# Films that contain tin: ionisation energy, electron affinity and minimum direct gap

We calculated the ionisation energy, electron affinity and minimum direct gap of 10 films that contain tin with r2SCAN, using VASP. The results are shown in the table below. The crystal structures used here were relaxed beforehand with a different method, PBEsol.

<table>
<tr><th>crystal</th><th>crystal structure</th><th>film</th><th>ionisation energy (eV)</th><th>electron affinity (eV)</th><th>minimum direct gap (eV)</th></tr>
<tr><td>Cs2SnBrCl5(100)</td><td>I4mm</td><td>3.7 Å</td><td>7.147</td><td>3.84</td><td>3.32</td></tr>
<tr><td>SnF2(001)</td><td>P4_12_12</td><td>10.2 Å</td><td>5.689</td><td>2.47</td><td>3.21</td></tr>
<tr><td>SiGe2Sn(11-20)</td><td>R3m</td><td>4.1 Å, H-capped</td><td>5.120</td><td>2.94</td><td>2.26</td></tr>
<tr><td>BaSnS2(010)</td><td>P2_1/c</td><td>12.0 Å</td><td>3.840</td><td>1.76</td><td>2.18</td></tr>
<tr><td>GeSnO4(010)</td><td>Cmmm</td><td>6.6 Å</td><td>8.059</td><td>6.26</td><td>1.82</td></tr>
<tr><td>SnO2(100)</td><td>–</td><td>11 Å, O at the surface</td><td>7.568</td><td>6.42</td><td>1.59</td></tr>
<tr><td>ZnSnN2(11-20)</td><td>P3m1</td><td>3.4 Å</td><td>5.598</td><td>4.54</td><td>1.25</td></tr>
<tr><td>NaSnN(11-20)</td><td>P6_3mc</td><td>5.0 Å</td><td>3.022</td><td>2.10</td><td>1.11</td></tr>
<tr><td>GeSn2Te2S(11-20)</td><td>P3m1</td><td>6.3 Å</td><td>4.561</td><td>4.11</td><td>0.53</td></tr>
<tr><td>Be5Sn5Sb6P4(110)</td><td>–</td><td>11 Å, P at the surface</td><td>4.909</td><td>4.73</td><td>0.31</td></tr>
</table>

Comparing any two crystals in the table, the one with the larger electron affinity will usually have the higher ionisation energy too. This is a general pattern rather than a rule without exceptions. GeSn2Te2S(11-20) does not follow this pattern. Its electron affinity of 4.11 eV is larger than the 2.47 eV of SnF2(001), yet its ionisation energy, 4.561 eV, is lower than that of SnF2(001) (5.689 eV).